We calculated the mean nearest-neighbour distance, effective electron mass and effective hole mass of 8 crystals of space group R3m that contain selenium. The method was r2SCAN+D4. The calculations ran in the unnamed plane-wave code.

| crystal | mean nearest-neighbour distance (Å) | electron mass (mₑ) | hole mass (mₑ) |
|---|---|---|---|
| Cd5SeS4 | 2.5444 | 0.14 | 0.401 |
| Mg5SeS4 | 2.4526 | 0.27 | 0.751 |
| BiSbSe3 | 2.8599 | 0.15 | 0.289 |
| Zn2Cd2SeS3 | 2.4254 | 0.16 | 0.372 |
| In2SeS | 2.5848 | 0.15 | 0.292 |
| In2TeSe | 2.7440 | 0.11 | 0.212 |
| Zn5SeS4 | 2.3333 | 0.18 | 0.430 |
| Bi3SbTe3Se3 | 2.9797 | 0.19 | 0.440 |

No crystal in the table has an effective hole mass above that of Mg5SeS4, which is 0.751 mₑ. No crystal has one below that of In2TeSe, which is 0.212 mₑ. As a rule, a larger effective electron mass goes with a larger effective hole mass in this table. Compare BiSbSe3 with Cd5SeS4. BiSbSe3 has an effective electron mass of 0.15 mₑ, Cd5SeS4 one of 0.14 mₑ. Still, BiSbSe3 has a smaller effective hole mass, with 0.289 mₑ against 0.401 mₑ.